# Density of states near the Fermi level, formation energy, lattice parameter c and c-axis product of resistivity and mean free path of crystals of space group P-6m2 that contain selenium

The density of states near the Fermi level, formation energy, lattice parameter c and c-axis product of resistivity and mean free path given here for 6 crystals of space group P-6m2 that contain selenium are results of PBE+D3(BJ) calculations run in VASP.

| crystal | DOS within 0.2 eV of the Fermi level (states/eV per atom) | formation energy (eV/atom) | c (Å) | c-axis product of resistivity and mean free path (×10⁻¹⁶ Ω m²) |
|---|---|---|---|---|
| ReSnSe4 | 0.5 | −0.056 | 12.12 | 98.011 |
| MoSnSe4 | 0.3 | −0.289 | 12.46 | 180.850 |
| NbMoSe4 | 0.5 | −0.754 | 12.59 | 177.400 |
| WSnSe4 | 0.3 | −0.222 | 12.63 | 268.425 |
| TaWSe4 | 0.4 | −0.667 | 12.69 | 232.510 |
| TaMoSe4 | 0.4 | −0.729 | 12.44 | 243.870 |

WSnSe4 has the largest c-axis product of resistivity and mean free path in the set, 268.425 ×10⁻¹⁶ Ω m², while ReSnSe4 has the smallest c-axis product of resistivity and mean free path, 98.011 ×10⁻¹⁶ Ω m². A larger c-axis product of resistivity and mean free path mostly goes with a lower density of states near the Fermi level in this table. An exception appears when TaMoSe4 is compared with MoSnSe4. With a c-axis product of resistivity and mean free path of 243.870 ×10⁻¹⁶ Ω m² against 180.850 ×10⁻¹⁶ Ω m², TaMoSe4 has the larger c-axis product of resistivity and mean free path, while its density of states near the Fermi level (0.4 states/eV per atom) is higher than that of MoSnSe4 (0.3 states/eV per atom). MoSnSe4 and NbMoSe4 have nearly the same c-axis product of resistivity and mean free path (180.850 ×10⁻¹⁶ Ω m² and 177.400 ×10⁻¹⁶ Ω m²) but clearly different densities of states near the Fermi level (0.3 states/eV per atom and 0.5 states/eV per atom).